Listed below are 9 crystals of three elements with their minimum direct gap and elastic constant C33. These are calculated values, obtained with PBEsol in VASP 6.6.1.

| crystal | minimum direct gap (eV) | C33 (GPa) |
|---|---|---|
| Cs5Br4Cl (I4/m) | 4.4 | 31 |
| RbInTe2 (I4/mcm) | 1.3 | 49 |
| Mg2HgTe3 (P3m1) | 0.6 | 59 |
| CsZnP (P-6m2) | 0.8 | 63 |
| Cu2BrCl (P3m1) | 0.5 | 90 |
| Zn3HgTe4 (P3m1) | 0.4 | 94 |
| Zn2TeSe (P3m1) | 0.5 | 111 |
| NaTaO2 (P6_3/mmc) | 1.3 | 260 |
| YAl4N5 (I4/m) | 2.6 | 325 |

The minimum direct gap ranges from 0.4 eV for Zn3HgTe4 to 4.4 eV for Cs5Br4Cl. In this table, the minimum direct gap and the elastic constant C33 do not appear to be related in any clear way. Of the crystals in the table, 4 contain tellurium. Their mean minimum direct gap is 0.7 eV, while that of the others is 1.9 eV.